**Results: density and volume per atom of crystals of three elements**

This page collects the density and volume per atom of 18 crystals of three elements, as calculated with SCAN in VASP 6.6.1. No calculation is needed for the mean atomic mass, which is fixed by the chemical formula.

```
crystal,structure,density (g/cm³),volume per atom (Å³),mean atomic mass (u)
HfTaSi,P4/nmm,12.32,17.41,129.2
Lu3AlC,Pm-3m,9.01,20.78,112.8
TaSiC2,P6_3mc,7.95,12.17,58.3
MgBi2O6,P-42_1m,7.60,13.06,59.8
RbBiO2,R-3m,7.32,18.52,81.6
HgZnTe2,P3m1,6.98,31.01,130.3
SrNi2As2,I4/mmm,6.63,17.77,71.0
Li2GaPb,P4/mmm,6.53,18.50,72.7
LaScO3,R-3c,5.79,13.29,46.4
HfTiAl4,F-43m,5.66,16.34,55.7
TiVC,P4/nmm,5.30,11.57,36.9
InAlSb2,P3m1,5.01,31.93,96.3
MgZnO2,P-4m2,4.30,11.74,30.4
Ti4CS,I-4m2,4.29,15.21,39.3
ScAlO3,I4/mcm,4.28,9.31,24.0
Mg4Te3Se,P3m1,3.67,31.59,69.9
ScAl2N3,P3m1,3.34,11.69,23.5
Mg2TeS,P3m1,3.13,27.59,52.1
```

Broadly speaking, crystals whose mean atomic mass is higher mostly have a higher density too. Comparing InAlSb2 and TaSiC2 shows an exception. The mean atomic mass is higher for InAlSb2 (96.3 u) than for TaSiC2 (58.3 u). The density, however, is lower for InAlSb2 (5.01 g/cm³) than for TaSiC2 (7.95 g/cm³). InAlSb2 has heavier atoms than TaSiC2 but is less dense. The reason is the volume per atom, which is 31.93 Å³ for InAlSb2 and 12.17 Å³ for TaSiC2.